**Effective hole mass, band gap and effective electron mass of crystals that contain selenium**

Below are the calculated effective hole mass, band gap and effective electron mass of 15 crystals that contain selenium. The calculations used PBE+D3(BJ) as implemented in ABINIT. The mean atomic mass depends only on the formula of a crystal and is therefore not part of the calculated results.

```
crystal	hole mass (mₑ)	band gap (eV)	mean atomic mass (u)	electron mass (mₑ)
TeSe5 (C2)	0.19	0.34	87	0.1
BiSbTeSe2 (R3m)	0.12	0.35	123	0.1
In3Se2S (Cm)	0.15	0.44	89	0.1
In8Se5S3 (P3m1)	0.15	0.45	88	0.1
Ga4Te2SeS (Cm)	0.23	0.54	81	0.3
In2SeS (P-3m1)	0.19	0.56	85	0.1
Ga4In4Se5S3 (P3m1)	0.25	0.59	77	0.1
Ga3InSe4 (P3m1)	0.19	0.61	80	0.1
SnSeS (P-3m1)	0.75	0.73	77	0.3
Al4Te2SeS (Cm)	0.39	0.77	59	0.3
Al3Ga5Se8 (P3m1)	0.32	0.98	66	0.5
AlGaIn4Se3S3 (Cm)	0.40	1.30	74	0.3
MgSe (rock salt)	0.36	1.84	52	0.3
SrSe (rock salt)	0.42	2.17	83	0.4
BeSe (wurtzite)	0.44	3.17	44	0.4
```

Among these crystals, BeSe has the largest band gap, 3.17 eV, and TeSe5 has the smallest, 0.34 eV. In most pairs of crystals, the one with the larger band gap also has the larger effective hole mass. The comparison of MgSe with SnSeS runs against the tendency: the band gap of MgSe is larger (1.84 eV against 0.73 eV), whereas its effective hole mass is smaller (0.36 mₑ against 0.75 mₑ). The same kind of deviation appears for In8Se5S3 and TeSe5. With 0.45 eV, In8Se5S3 has the larger band gap of the two (against 0.34 eV for TeSe5), and yet its effective hole mass of 0.15 mₑ is smaller than the value of 0.19 mₑ for TeSe5. The band gaps obtained with PBE+D3(BJ) are usually somewhat smaller than the measured ones.